Maximum atomic spin moment and maximum gap near the Fermi level for a set of point defects in crystals that contain oxygen

Calculated with LDA in VASP, the maximum atomic spin moment and maximum gap near the Fermi level of 7 point defects in crystals that contain oxygen are summarized in the following table. For the geometries, we relied on an earlier relaxation with PBEsol.

```
crystal  crystal structure                                        defect  max. spin moment of an atom (μB)  max. gap near the Fermi level (eV)
ZrO2              P4_2/nmc                     P-doped, cell of 24 atoms                               0.3                                 1.1
SiGeO4                Cmmm  25% N, +1% biaxial strain in the (001) plane                               0.5                                 1.5
MgZnO2                P3m1                  Zn vacancy, cell of 35 atoms                               0.2                                 2.0
ZrTi3O8               C222                    In-doped, cell of 36 atoms                               0.4                                 2.0
La2SO2               P-3m1              H interstitial, cell of 31 atoms                               0.2                                 2.3
ZnSiO3                C2/m              O interstitial, cell of 31 atoms                               1.0                                 2.7
ScAl3O6                 R3    Al vacancy (site 1 of 3), cell of 39 atoms                               0.3                                 4.7
```

Comparing the maximum atomic spin moment with the maximum gap near the Fermi level across the table reveals no clear trend.